## Films with (11-20) faces: surface energy and mean nearest-neighbour distance

The table below holds calculated values of surface energy and mean nearest-neighbour distance for 10 films with (11-20) faces. All of them come from PET-OMat-S runs in UPET 0.3.1.

```
crystal           crystal structure   film  surface energy (J/m²)  mean nearest-neighbour distance (Å)
Ti4CN3(11-20)                  R-3m  6.0 Å                   2.84                                2.002
HfMoCN(11-20)                  P3m1  5.9 Å                   2.40                                2.068
GaBAs2(11-20)                   R3m  7.5 Å                   0.43                                2.166
Fe2Ni2AsP(11-20)               R-3m  7.4 Å                   1.30                                2.246
CoNiCu(11-20)                  P3m1  3.7 Å                   2.19                                2.370
Pt2Si3(11-20)              P6_3/mmc  5.9 Å                   1.12                                2.406
In4As2PN(11-20)                 R3m  6.1 Å                   0.44                                2.442
CuAgBr2(11-20)                  R3m  6.3 Å                   0.00                                2.449
AlInSbP(11-20)                 P3m1  4.2 Å                   0.41                                2.454
Pb3SeS2(11-20)                P-3m1  8.4 Å                   0.24                                2.783
```

In most pairs of crystals, the one with the higher surface energy has the smaller mean nearest-neighbour distance. CoNiCu(11-20) breaks the pattern relative to GaBAs2(11-20). Its surface energy is higher (2.19 J/m² against 0.43 J/m²), and still its mean nearest-neighbour distance is larger (2.370 Å against 2.166 Å). We split the table: the 3 crystals that contain nitrogen average 1.89 J/m² in surface energy, the others 0.81 J/m².